**Calculated minimum direct gap, electron affinity and ionisation energy of films that contain oxygen**

Listed below are 12 films that contain oxygen with their minimum direct gap, electron affinity and ionisation energy, as obtained from LDA calculations in CP2K 2026.2. The geometries are those obtained from an earlier relaxation with PBEsol.

```json
[
  {"crystal": "Cd2SnO4(010)", "crystal structure": "Pbam", "film": "14.9 Å", "minimum direct gap (eV)": 0.48, "electron affinity (eV)": 5.80, "ionisation energy (eV)": 6.3},
  {"crystal": "Ag2O(111)", "crystal structure": "Pn-3m", "film": "5.4 Å", "minimum direct gap (eV)": 0.70, "electron affinity (eV)": 5.10, "ionisation energy (eV)": 5.8},
  {"crystal": "Cu2O(111)", "crystal structure": "Pn-3m", "film": "4.9 Å", "minimum direct gap (eV)": 0.82, "electron affinity (eV)": 4.87, "ionisation energy (eV)": 5.6},
  {"crystal": "ScInO3(100)", "crystal structure": "C2/m", "film": "5.7 Å", "minimum direct gap (eV)": 1.93, "electron affinity (eV)": 4.62, "ionisation energy (eV)": 6.5},
  {"crystal": "Ti2N2O(010)", "crystal structure": "Cmc2_1", "film": "9.0 Å", "minimum direct gap (eV)": 2.11, "electron affinity (eV)": 2.88, "ionisation energy (eV)": 4.9},
  {"crystal": "ZrSO(001)", "crystal structure": "P2_13", "film": "5.7 Å", "minimum direct gap (eV)": 2.37, "electron affinity (eV)": 3.54, "ionisation energy (eV)": 5.8},
  {"crystal": "SiGeO4(001)", "crystal structure": "P2_1", "film": "7.0 Å", "minimum direct gap (eV)": 2.70, "electron affinity (eV)": 5.50, "ionisation energy (eV)": 8.2},
  {"crystal": "MgO(11-20)", "crystal structure": "wurtzite", "film": "9.9 Å", "minimum direct gap (eV)": 2.87, "electron affinity (eV)": 2.97, "ionisation energy (eV)": 5.8},
  {"crystal": "GaPN2O(010)", "crystal structure": "Cm", "film": "17.6 Å", "minimum direct gap (eV)": 3.07, "electron affinity (eV)": 4.68, "ionisation energy (eV)": 7.5},
  {"crystal": "TiO2(010)", "crystal structure": "Pbca", "film": "4.6 Å", "minimum direct gap (eV)": 3.37, "electron affinity (eV)": 5.12, "ionisation energy (eV)": 8.4},
  {"crystal": "ZrO2(100)", "crystal structure": "–", "film": "8 Å, O at the surface", "minimum direct gap (eV)": 3.45, "electron affinity (eV)": 4.28, "ionisation energy (eV)": 7.7},
  {"crystal": "MgSiO3(100)", "crystal structure": "C2/m", "film": "18.5 Å", "minimum direct gap (eV)": 4.55, "electron affinity (eV)": 3.80, "ionisation energy (eV)": 8.2}
]
```

The minimum direct gap ranges from 0.48 eV for Cd2SnO4(010) to 4.55 eV for MgSiO3(100). For most crystals in the table, a larger minimum direct gap is accompanied by a higher ionisation energy. An exception to this tendency is Ti2N2O(010): its minimum direct gap is larger than that of Cd2SnO4(010) (2.11 eV against 0.48 eV), yet its ionisation energy is lower (4.9 eV against 6.3 eV). A further exception is found for MgO(11-20) and ScInO3(100): the minimum direct gap of MgO(11-20) is larger (2.87 eV against 1.93 eV), yet its ionisation energy is lower (5.8 eV against 6.5 eV).